Calculated density of states near the Fermi level, surface energy, mean nearest-neighbour distance and work function for films that contain zirconium

The table below lists the density of states near the Fermi level, surface energy, mean nearest-neighbour distance and work function of 11 films that contain zirconium, all calculated with PBEsol in the unnamed code.

| crystal | crystal structure | film | DOS within 0.2 eV of the Fermi level (states/eV per atom) | surface energy (J/m²) | mean nearest-neighbour distance (Å) | work function (eV) |
|---|---|---|---|---|---|---|
| ZrTiNbN3(010) | Imm2 | 6.6 Å | 0.41 | 1.522 | 2.11 | 2.679 |
| LuZr(010) | Cm | 6.6 Å | 1.29 | 1.466 | 3.06 | 3.072 |
| ZrHfN(100) | Pmn2_1 | 8.1 Å | 0.80 | 2.541 | 2.15 | 3.212 |
| ZrHf2TiN4(010) | C2/m | 6.3 Å | 0.47 | 2.978 | 2.08 | 3.258 |
| Zr2Hf2CN3(11-20) | R3m | 4.8 Å | 0.55 | 3.269 | 2.18 | 3.403 |
| ZrRuAs(10-10) | P-62m | 22.7 Å | 0.64 | 2.309 | 2.58 | 3.728 |
| ZrPtGe2(010) | Pmn2_1 | 18.6 Å | 0.43 | 1.316 | 2.59 | 3.798 |
| ZrVC2(10-10) | R-3m | 4.5 Å | 0.80 | 3.685 | 2.01 | 3.821 |
| ZrHfSn(10-10) | P-62m | 20.0 Å | 0.77 | 1.978 | 2.89 | 3.916 |
| ZrNi4As2(001) | P4_2/mnm | 3.7 Å | 1.00 | 1.754 | 2.37 | 4.621 |
| ZrNi2Si2(100) | I4/mmm | 11.2 Å | 0.76 | 2.521 | 2.34 | 4.661 |

- The largest mean nearest-neighbour distance belongs to LuZr(010), at 3.06 Å. At the other end sits ZrVC2(10-10), whose mean nearest-neighbour distance of 2.01 Å is the smallest in the table.
- As a general pattern, the surface energy tends to be lower where the mean nearest-neighbour distance is larger. Some crystals may not follow it.
- Not every pair follows it. Compare ZrRuAs(10-10) and ZrTiNbN3(010): the mean nearest-neighbour distance of ZrRuAs(10-10) is 2.58 Å, that of ZrTiNbN3(010) is 2.11 Å, but for the surface energy we find 2.309 J/m² for ZrRuAs(10-10) and 1.522 J/m² for ZrTiNbN3(010), so the surface energy of ZrRuAs(10-10) is higher.
- Look at ZrRuAs(10-10) next to ZrPtGe2(010). Both have about the same mean nearest-neighbour distance (2.58 Å against 2.59 Å), but the surface energy is 2.309 J/m² for ZrRuAs(10-10) and 1.316 J/m² for ZrPtGe2(010).